### Maximum atomic spin moments across a set of crystals that contain cobalt

For 13 crystals that contain cobalt, the maximum atomic spin moments were calculated with LDA using CP2K, and the results are collected in the following table. All structures entering these calculations had previously been relaxed with PBE. Of the quantities in the table, the mean atomic mass is the one that follows from the formula rather than from a calculation.

| crystal | mean atomic mass (u) | max. spin moment of an atom (μB) |
|---|---|---|
| FeCo (P2_1/m) | 57.39 | 2.699 |
| FeCo (CsCl type) | 57.39 | 2.895 |
| Co2SiO4 (spinel) | 29.99 | 2.598 |
| Co2Si (Pnma) | 48.65 | 0.495 |
| InFe2Co4Si (R-3m) | 61.29 | 2.948 |
| CoSb2O4 (P4_2/mbc) | 52.35 | 2.603 |
| CoCu (NiAs type) | 61.24 | 1.628 |
| MnAl2Co (P4/mmm) | 41.96 | 1.904 |
| AlFe2Co3 (P-3m1) | 52.58 | 2.899 |
| Fe13Co3 (P4/mmm) | 56.42 | 2.619 |
| Mn3Co3AsP2 (P-62m) | 53.16 | 3.174 |
| FeCo2Ni (P4/mmm) | 58.10 | 2.795 |
| Co2Ge (Pnma) | 63.50 | 0.888 |

Among all entries, the largest maximum atomic spin moment is found for Mn3Co3AsP2 and the smallest maximum atomic spin moment for Co2Si, with values of 3.174 μB and 0.495 μB respectively. Neither a rising nor a falling tendency of the maximum atomic spin moment with the mean atomic mass can be made out in these data. Although the mean atomic mass of InFe2Co4Si (61.29 u) is close to that of CoCu (61.24 u), the maximum atomic spin moment is 2.948 μB for the one and 1.628 μB for the other. The 6 crystals that contain iron have a mean maximum atomic spin moment of 2.809 μB, while the mean for the remaining crystals is 1.899 μB.